# Results for films with (11-20) faces: ionisation energy and band gap

The following table gives calculated values for 15 films with (11-20) faces: the ionisation energy and band gap, obtained with MS2 in VASP. The crystal structures were relaxed beforehand with r2SCAN.

| crystal | crystal structure | film | ionisation energy (eV) | band gap (eV) |
|---|---|---|---|---|
| CsAsF6(11-20) | R-3 | 11.1 Å | 9.47 | 6.216 |
| KBrO3(11-20) | R3m | 11.9 Å | 6.69 | 4.409 |
| MgZnTe2(11-20) | R3m | 8.8 Å | 5.70 | 2.440 |
| MgCdSeS(11-20) | P3m1 | 12.5 Å | 6.04 | 2.267 |
| Cd2SeS(11-20) | P3m1 | 8.4 Å | 6.14 | 2.024 |
| AlBPN(11-20) | P3m1 | 9.5 Å | 5.20 | 1.962 |
| SiSn(11-20) | wurtzite | 8.5 Å, H-capped | 5.03 | 1.891 |
| Si2GeSn(11-20) | R3m | 6.2 Å, H-capped | 5.01 | 1.855 |
| Pb2SeS(11-20) | R-3m | 4.3 Å | 4.90 | 1.800 |
| AlInAs2(11-20) | P3m1 | 10.4 Å | 5.30 | 1.422 |
| Al2InBP4(11-20) | P3m1 | 9.4 Å | 5.17 | 1.294 |
| CdHgSeS(11-20) | R3m | 8.5 Å | 5.78 | 1.252 |
| MgPbSeS(11-20) | P-6m2 | 9.9 Å | 5.24 | 1.234 |
| CdPbTeSe(11-20) | R3m | 8.5 Å | 4.99 | 1.174 |
| Al3Ga2Sb5(11-20) | R3m | 8.7 Å | 4.95 | 0.886 |

Of the crystals in the table, CsAsF6(11-20) has the highest ionisation energy (9.47 eV) and Pb2SeS(11-20) has the lowest ionisation energy (4.90 eV). There is a general trend in the table. When the band gap is larger, the ionisation energy is in most cases higher as well. Not every pair follows the tendency. SiSn(11-20) has the larger band gap (1.891 eV, compared with 1.252 eV for CdHgSeS(11-20)), yet its ionisation energy is lower (5.03 eV, compared with 5.78 eV).